Here we look at 9 crystals of two elements. For each one, the table gives the bulk modulus, minimum direct gap and elastic constant C33, calculated with rVV10 using the unnamed plane-wave code.

| crystal | bulk modulus (GPa) | minimum direct gap (eV) | C33 (GPa) |
|---|---|---|---|
| PbCl2 (P3m1) | 21 | 2.81 | 18 |
| PbI2 (P3m1) | 17 | 1.97 | 24 |
| HgI2 (P4_2/nmc) | 17 | 0.78 | 20 |
| CdI2 (P4_2/nmc) | 17 | 1.69 | 19 |
| ZnCl2 (R-3m) | 28 | 3.87 | 31 |
| PtS2 (CdI2 type) | 54 | 0.69 | 35 |
| ZnI2 (P4_2/nmc) | 19 | 1.94 | 22 |
| PbO (P4/nmm) | 32 | 1.99 | 24 |
| MoSe2 (R3m) | 50 | 1.38 | 51 |

Crystals with a higher elastic constant C33 mostly have a higher bulk modulus as well. PbI2 and PbCl2 go against this. With 24 GPa, PbI2 has the higher elastic constant C33 (for PbCl2 it is 18 GPa), but the bulk modulus of PbI2, 17 GPa, is lower than that of PbCl2, 21 GPa.

The 4 crystals that contain iodine have a mean elastic constant C33 of 21 GPa. For the others, the mean is 32 GPa. The highest elastic constant C33 belongs to MoSe2 (51 GPa), and the lowest to PbCl2 (18 GPa).